This table holds calculated values of the volume per atom and density for 9 crystals that contain selenium. The calculations were done in VASP 6.6.1 at the PBEsol level. The mean atomic mass follows from the formula and does not depend on the calculations.

| crystal | structure | volume per atom (Å³) | density (g/cm³) | mean atomic mass (u) |
|---|---|---|---|---|
| BeSe | rock salt | 14.480 | 5.0 | 43.99 |
| MgCu2SiSe4 | Pmn2_1 | 21.636 | 4.8 | 61.92 |
| Na6SeC | P-6m2 | 22.451 | 2.1 | 28.62 |
| Sn4SeS3 | Pm-3m | 24.401 | 5.5 | 81.25 |
| WMoSe6 | P2_1 | 24.729 | 6.3 | 94.20 |
| Ag6TeSe5 | P3m1 | 24.881 | 6.5 | 97.47 |
| AlGaIn6Se8 | P-42m | 25.569 | 5.8 | 88.59 |
| GaAuTeSe | R3m | 27.130 | 7.2 | 118.32 |
| CdPb3Te3Se | Amm2 | 31.479 | 7.9 | 149.47 |

Crystals with a larger volume per atom mostly have a higher mean atomic mass as well, although this is a tendency rather than a strict rule. Not every pair follows this. Although Na6SeC has a larger volume per atom than BeSe (22.451 Å³ against 14.480 Å³), its mean atomic mass is lower (28.62 u against 43.99 u).